Crystals of space group Cmcm, with volume per atom, density and formation energy

Calculated volume per atom, density and formation energy are tabulated for 11 crystals of space group Cmcm. Calculations were done with PBE in SIESTA. The mean atomic mass column is fixed by composition and is not a result of the calculations.

```
crystal,volume per atom (Å³),mean atomic mass (u),density (g/cm³),formation energy (eV/atom)
NbPO4,11.25,31,4.62,-2.185
Ga2O3,9.75,37,6.39,-1.565
SrZrO3,14.25,45,5.29,-3.416
SrSi,27.86,58,3.45,-0.563
InCd2O,19.50,89,7.57,-0.482
Sr2AuC,25.75,96,6.19,0.096
CsYCdTe3,38.79,120,5.12,-1.174
Au2PbP2,21.62,133,10.18,-0.081
NiAgAu2Sn2,19.81,133,11.15,-0.012
CuAgAu2Sn2,20.06,134,11.08,-0.042
Hg2PbP2,23.74,134,9.38,-0.055
```

A higher mean atomic mass mostly goes with a higher formation energy here. Compare Hg2PbP2 (mean atomic mass 134 u, formation energy −0.055 eV/atom) with Sr2AuC (mean atomic mass 96 u, formation energy 0.096 eV/atom). Hg2PbP2 has the higher mean atomic mass, yet the lower formation energy. The 4 crystals that contain oxygen have a mean formation energy of −1.912 eV/atom, the others a mean of −0.262 eV/atom.